### Calculated minimum direct gap, mean nearest-neighbour distance and density of crystals of space group R3m that contain germanium

We calculated the minimum direct gap, mean nearest-neighbour distance and density for 16 crystals of space group R3m that contain germanium using LDA in CP2K 2026.2, and the results are gathered in the table. Keep in mind that the mean atomic mass is simply worked out from the formula and is not an output of the calculations.

| crystal | minimum direct gap (eV) | mean atomic mass (u) | mean nearest-neighbour distance (Å) | density (g/cm³) |
|---|---|---|---|---|
| MgGeN2 | 0.4 | 31.2 | 1.8542 | 4.4 |
| ZrGe2SnO6 | 2.7 | 45.1 | 1.9818 | 5.6 |
| Si7Ge | 1.4 | 33.7 | 2.3362 | 2.8 |
| Si3Ge | 1.2 | 39.2 | 2.3415 | 3.2 |
| SiGe | 0.8 | 50.4 | 2.3635 | 4.1 |
| Si6GeSn | 0.3 | 45.0 | 2.3793 | 3.5 |
| SiGe3 | 0.5 | 61.5 | 2.3838 | 4.8 |
| GePbAsP | 0.7 | 96.4 | 2.4048 | 5.8 |
| GeSnSeS | 0.2 | 75.6 | 2.6917 | 5.6 |
| Ge2As2Te4S | 0.5 | 93.1 | 2.7460 | 6.1 |
| GeSnTeS | 0.2 | 87.8 | 2.7627 | 5.9 |
| GeBi2Se4 | 0.4 | 115.2 | 2.7987 | 7.3 |
| Ge4SnTe4Se | 0.5 | 99.9 | 2.8157 | 6.4 |
| ScGeSbTe4 | 0.3 | 107.1 | 2.8698 | 6.2 |
| ScGeBiTe4 | 0.7 | 119.6 | 2.9111 | 6.8 |
| GeSb2Te4 | 0.2 | 118.1 | 2.9575 | 6.6 |

The highest density in the table belongs to GeBi2Se4, at 7.3 g/cm³. At the other end, Si7Ge has the lowest density, at 2.8 g/cm³. The mean atomic mass mostly follows the density. Crystals whose density is higher generally show a higher mean atomic mass.

The trend does not hold for MgGeN2 compared with Si3Ge. Although MgGeN2 has the higher density, 4.4 g/cm³ against 3.2 g/cm³, its mean atomic mass of 31.2 u is lower than the 39.2 u of Si3Ge. Si3Ge is the less dense of the two even though its atoms are heavier than those of MgGeN2. The reason is that they take up more room, 20.064 Å³ per atom against 11.686 Å³, and density is mean atomic mass divided by volume per atom.